Below are the lattice parameter a and density of 10 crystals of space group P4_2/mnm. The values come from CHGNet 0.3.0 calculations done in the chgnet package, not from measurement.

```
crystal  a (Å)  density (g/cm³)
HfO2      4.87            9.158
CaTa2O6   4.92            7.120
SnO2      4.83            6.623
CdO       6.18            6.018
GeO2      4.48            5.946
ZrO2      4.95            5.116
Al2MoO6   4.53            4.554
SiO2      4.23            4.138
Li2MnF6   4.65            3.138
MgO       5.61            2.575
```

We see no clear connection between the density and the lattice parameter a among these crystals. Down one group (SiO2 4.138 g/cm³, GeO2 5.946 g/cm³, SnO2 6.623 g/cm³), the density increases without exception.